For 9 crystals of space group Amm2 that contain arsenic, the lattice parameter c, effective hole mass and lattice parameter b given below were calculated with PBE using GPAW.

```json
[
  {"crystal": "Ga3AlAs4", "c (Å)": 11.504, "hole mass (mₑ)": 0.077, "b (Å)": 8.147},
  {"crystal": "Ga4As3P", "c (Å)": 11.410, "hole mass (mₑ)": 0.081, "b (Å)": 8.078},
  {"crystal": "Ga2In2AsP3", "c (Å)": 11.649, "hole mass (mₑ)": 0.092, "b (Å)": 8.175},
  {"crystal": "Al4SbAs3", "c (Å)": 11.711, "hole mass (mₑ)": 0.212, "b (Å)": 8.289},
  {"crystal": "Al2Ga2AsP3", "c (Å)": 11.151, "hole mass (mₑ)": 0.226, "b (Å)": 7.903},
  {"crystal": "Al4SbAs2P", "c (Å)": 11.595, "hole mass (mₑ)": 0.230, "b (Å)": 8.213},
  {"crystal": "Al4As3P", "c (Å)": 11.350, "hole mass (mₑ)": 0.252, "b (Å)": 8.032},
  {"crystal": "Al4AsP3", "c (Å)": 11.131, "hole mass (mₑ)": 0.305, "b (Å)": 7.873},
  {"crystal": "Na4Ag2SbAs", "c (Å)": 7.650, "hole mass (mₑ)": 0.412, "b (Å)": 9.126}
]
```

Crystals with a larger effective hole mass mostly have a smaller lattice parameter c. Al4SbAs3 and Ga3AlAs4 go against this tendency: Al4SbAs3 has the larger effective hole mass (0.212 mₑ against 0.077 mₑ), yet its lattice parameter c, 11.711 Å, is larger than that of Ga3AlAs4, 11.504 Å.

Among these crystals, Ga3AlAs4 has the smallest effective hole mass, 0.077 mₑ, while that of Na4Ag2SbAs is largest, 0.412 mₑ. The 4 crystals that contain gallium have a mean effective hole mass of 0.119 mₑ, the others one of 0.282 mₑ.